Calculated band gaps of crystals that contain sulfur

Calculations with revPBE in VASP 6.6.1 yield the band gaps of 11 crystals that contain sulfur, which the table collects. Only the mean atomic mass comes from the formula. It is not an outcome of the calculations.

| crystal | structure | band gap (eV) | mean atomic mass (u) |
|---|---|---|---|
| Cu2HgSnS4 | I-4 | 0.000 | 71.83 |
| HfAgS2 | R3m | 0.000 | 87.62 |
| TiAgS2 | R3m | 0.000 | 54.96 |
| ZrAgS2 | R3m | 0.000 | 65.80 |
| Ta2Nb2TeC2S | Pmm2 | 0.000 | 91.42 |
| Zn5PbS6 | P3m1 | 0.847 | 60.54 |
| Zn5HgS6 | P3m1 | 0.927 | 59.99 |
| Zn5CdS6 | P3m1 | 1.571 | 52.64 |
| Mg4Te2SeS | P3m1 | 1.793 | 57.93 |
| Mg4TeS3 | Cm | 1.943 | 40.12 |
| MgZn5S6 | P3m1 | 2.126 | 45.30 |

The band gap and the mean atomic mass mostly move in opposite directions: crystals with a larger band gap usually show a lower mean atomic mass. Zn5PbS6 and TiAgS2 go against this tendency: Zn5PbS6 has the larger band gap of the two (0.847 eV against 0.000 eV), yet its mean atomic mass, 60.54 u, is higher than that of TiAgS2, 54.96 u. A mean band gap of 1.954 eV is found for the 3 crystals that contain magnesium, compared with 0.418 eV for the rest.